Defect formation energy and maximum shift of a host atom across a set of point defects in crystals that contain gallium

Using SevenNet-0+D3(BJ) in SevenNet 0.13.0, defect formation energy and maximum shift of a host atom were calculated for 12 point defects in crystals that contain gallium, and the table gives the results.

```
crystal,crystal structure,defect,defect formation energy (eV),max. shift of a host atom (Å)
Ga5Sb2As3,R3m,"As vacancy (site 3 of 3), cell of 29 atoms",1.598,1.9
GaIn3Se2S2,P3m1,"In vacancy (next to 1 In and 3 Se), cell of 31 atoms",1.986,1.3
AlGaAsP,R3m,"P interstitial, cell of 29 atoms",2.061,1.1
Ga3AsN2,Cmc2_1,"F interstitial, cell of 37 atoms",-2.574,0.8
Al2GaBN4,Aem2,"N interstitial, cell of 33 atoms",3.154,0.6
AlGa5As4P2,Pm,"As vacancy (site 2 of 4), cell of 23 atoms",2.698,0.6
Al5GaP6,C222,"P vacancy (next to 3 Al and 1 Ga), cell of 23 atoms",3.508,0.5
Ga2In2Se3S,P3m1,"Se vacancy (site 2 of 3), +1% biaxial strain in the (0001) plane, cell of 31 atoms",2.344,0.4
ScAlGa2N4,P3m1,"Ga vacancy (site 1 of 2), cell of 31 atoms",7.168,0.2
GaInS3,R32,"In-on-Ga antisite, cell of 30 atoms",-0.096,0.2
GaSb,zinc blende,"Ga-on-Sb antisite, cell of 32 atoms",0.490,0.1
GaInSb2,P3m1,"Sb-on-In antisite, cell of 36 atoms",0.719,0.1
```

For the 4 crystals that contain arsenic, the mean maximum shift of a host atom comes to 1.1 Å. The other crystals give a mean of 0.4 Å. In this table the defect formation energy and the maximum shift of a host atom show no clear relation.